## Net spin moment per atom, density and mean nearest-neighbour distance, crystals that contain cadmium

Table lists 11 crystals that contain cadmium with net spin moment per atom, density and mean nearest-neighbour distance, calculated with PBEsol in the unnamed code.

| crystal | structure | net moment per atom (μB) | density (g/cm³) | mean nearest-neighbour distance (Å) |
|---|---|---|---|---|
| Cr2CdS4 | spinel | 0.9 | 4.4 | 2.3999 |
| MgCd2CoO4 | Cm | 0.0 | 5.6 | 2.0180 |
| MnAlCdAgO4 | I-4 | 0.6 | 5.7 | 1.9287 |
| MnZn5Cd2O8 | P3m1 | 0.3 | 5.9 | 2.0003 |
| CdCu2SnO4 | P-3m1 | 0.1 | 6.1 | 1.8941 |
| CdNi2O4 | spinel | 0.3 | 6.5 | 1.9748 |
| CaZn5CdCo5 | P3m1 | 0.5 | 7.5 | 2.5161 |
| Eu6InCd | P-6m2 | 5.5 | 7.6 | 3.4303 |
| LuVCd | I4mm | 1.1 | 9.1 | 2.9381 |
| SmCdPd | P-62m | 2.0 | 9.2 | 2.8899 |
| MnCdBi2 | P4/nmm | 0.9 | 10.2 | 2.9733 |

Where the density is higher, the mean nearest-neighbour distance is mostly larger too. CdCu2SnO4 vs Cr2CdS4: the density of CdCu2SnO4 is higher (6.1 g/cm³ vs 4.4 g/cm³), its mean nearest-neighbour distance smaller (1.8941 Å vs 2.3999 Å). Contrary to the trend. Another exception: the density of CdNi2O4 is higher than that of MgCd2CoO4 (6.5 g/cm³ vs. 5.6 g/cm³), yet the mean nearest-neighbour distance of CdNi2O4 is smaller (1.9748 Å vs. 2.0180 Å).

Whether every crystal listed here can be synthesized is not settled by calculations of this kind, and some are known only on paper.